We calculated the mean nearest-neighbour distance, band gap and density of 14 crystals of space group R32. The method was r2SCAN. The calculations ran in VASP.

\begin{tabular}{lrrr}
\hline
crystal & mean nearest-neighbour distance (Å) & band gap (eV) & density (g/cm³) \\
\hline
Sc2PbB2S7 & 2.0393 & 2.52 & 2.52 \\
SrAl2B2S7 & 1.9919 & 2.86 & 2.00 \\
SrZr3O6 & 2.1129 & 0.24 & 5.73 \\
IrRu5 & 2.6508 & 0.00 & 14.13 \\
Hf3Mo3Sn2 & 2.7277 & 0.00 & 11.74 \\
CdSnO3 & 2.1117 & 1.12 & 7.13 \\
Cr3Ga2Mo3 & 2.4404 & 0.00 & 8.96 \\
Cr3Mo3Ge2 & 2.4370 & 0.00 & 9.06 \\
MgSiO3 & 1.8359 & 6.10 & 3.87 \\
SrSc2B2O7 & 1.6053 & 4.92 & 2.59 \\
LuYO3 & 2.2120 & 4.85 & 7.33 \\
Ti2TaN3 & 2.1683 & 0.00 & 8.71 \\
HgPbO3 & 2.2121 & 0.00 & 10.33 \\
Nb3Pt2Mo3 & 2.6081 & 0.00 & 12.11 \\
\hline
\end{tabular}

The mean nearest-neighbour distance and the density tend to rise together. There may be exceptions. An exception is Sc2PbB2S7. Its mean nearest-neighbour distance of 2.0393 Å is larger than the 1.8359 Å of MgSiO3. Its density of 2.52 g/cm³ is lower than the 3.87 g/cm³ of MgSiO3. Compare SrAl2B2S7 with SrSc2B2O7. The mean nearest-neighbour distance is 1.9919 Å for SrAl2B2S7 and 1.6053 Å for SrSc2B2O7. SrAl2B2S7 thus has the larger mean nearest-neighbour distance. Its density is nevertheless lower, with 2.00 g/cm³ versus 2.59 g/cm³. This is another exception. Split the table into two groups. The 3 crystals that contain boron have a mean density of 2.37 g/cm³. The rest have a mean of 9.01 g/cm³.